**Point defects in crystals that contain nitrogen and their calculated gap between filled and empty levels and maximum atomic spin moment**

In a series of unnamed-code calculations with r2SCAN, the gap between filled and empty levels and maximum atomic spin moment were determined for 18 point defects in crystals that contain nitrogen, and the table summarizes the outcome. The crystal structures were taken from an earlier relaxation with PBEsol.

```
crystal     crystal structure                                                               defect  gap between filled and empty levels (eV)  max. spin moment of an atom (μB)
ZnSiN2                    R3m                                         Zn vacancy, cell of 27 atoms                                      0.22                              0.32
Sn3N4                    P31c                           Sn vacancy (site 2 of 2), cell of 27 atoms                                      0.00                              1.01
Al3Ga2InN6                 Cm                                           Pb-doped, cell of 48 atoms                                      0.16                              0.20
Al2GaN3                Cmc2_1                            N vacancy (site 2 of 3), cell of 47 atoms                                      0.79                              0.07
MgGa2GeN4                 I-4                                         Mg vacancy, cell of 31 atoms                                      0.41                              0.38
ScAl3Ga2N6                 Cm                           Al vacancy (site 1 of 3), cell of 35 atoms                                      0.41                              0.58
Si2GeN4                    Pm                           Si vacancy (site 2 of 4), cell of 41 atoms                                      0.46                              0.68
Si3N4                   I-43d                                          N vacancy, cell of 27 atoms                                      0.00                              0.05
ScAl2N3                P6_3mc                                           Hg-doped, cell of 36 atoms                                      0.00                              0.20
MgScGaSnN4                 Pm  Si-doped, +3.6% biaxial strain in the (100) plane, cell of 32 atoms                                      0.59                              0.23
Al2GaInN4                  Cm                           Al vacancy (site 4 of 4), cell of 31 atoms                                      0.08                              0.57
Lu3InN4                  C2/m                                     N interstitial, cell of 33 atoms                                      0.24                              0.18
GaAlN2                  P-4m2                                     N interstitial, cell of 33 atoms                                      1.47                              0.33
Ga3In2AsN4                 P1                                           Be-doped, cell of 30 atoms                                      0.06                              0.19
ScAlN2                   P3m1                                            C-doped, cell of 36 atoms                                      0.00                              0.41
Sc2GaInN4              P2_1/m                                           Cd-doped, cell of 32 atoms                                      0.00                              0.17
MgSiN2                 Pna2_1                            N vacancy (site 1 of 2), cell of 31 atoms                                      0.99                              0.07
Si2Ge3SnN8                 Pm                            N vacancy (site 2 of 8), cell of 27 atoms                                      0.00                              0.08
```

Across this table, the maximum atomic spin moment and the gap between filled and empty levels show no clear relation to each other. The maximum atomic spin moment spans a range from 0.05 μB for the N vacancy in Si3N4 up to 1.01 μB for the Sn vacancy in Sn3N4.